The table below lists the elastic constant C11, volume per atom and band gap of 6 crystals of space group P-43m, all calculated at the PBEsol+D3(BJ) level with VASP.

```json
[
  {"crystal": "Cd3PbTe4", "C11 (GPa)": 43.4, "volume per atom (Å³)": 36.017, "band gap (eV)": 0.4},
  {"crystal": "ZnCd3Te4", "C11 (GPa)": 61.2, "volume per atom (Å³)": 31.363, "band gap (eV)": 0.9},
  {"crystal": "In4SbAs3", "C11 (GPa)": 76.3, "volume per atom (Å³)": 28.876, "band gap (eV)": 0.0},
  {"crystal": "ZnCd3Se4", "C11 (GPa)": 72.5, "volume per atom (Å³)": 25.846, "band gap (eV)": 0.7},
  {"crystal": "Al4SbAs3", "C11 (GPa)": 103.3, "volume per atom (Å³)": 23.767, "band gap (eV)": 0.6},
  {"crystal": "ZnCd3S4", "C11 (GPa)": 85.6, "volume per atom (Å³)": 22.645, "band gap (eV)": 1.3}
]
```

The elastic constant C11 is highest for Al4SbAs3, with 103.3 GPa, and lowest for Cd3PbTe4, with 43.4 GPa. There is a general tendency for the volume per atom to be smaller in those crystals whose elastic constant C11 is higher. Compare In4SbAs3 with ZnCd3Se4. With 76.3 GPa against 72.5 GPa, In4SbAs3 has a higher elastic constant C11, yet its volume per atom of 28.876 Å³ is larger than the 25.846 Å³ of ZnCd3Se4. Down the group, the elastic constant C11 decreases steadily: ZnCd3S4 85.6 GPa, ZnCd3Se4 72.5 GPa, ZnCd3Te4 61.2 GPa. The band gaps obtained with PBEsol+D3(BJ) are, as a rule, smaller than those found by experiment.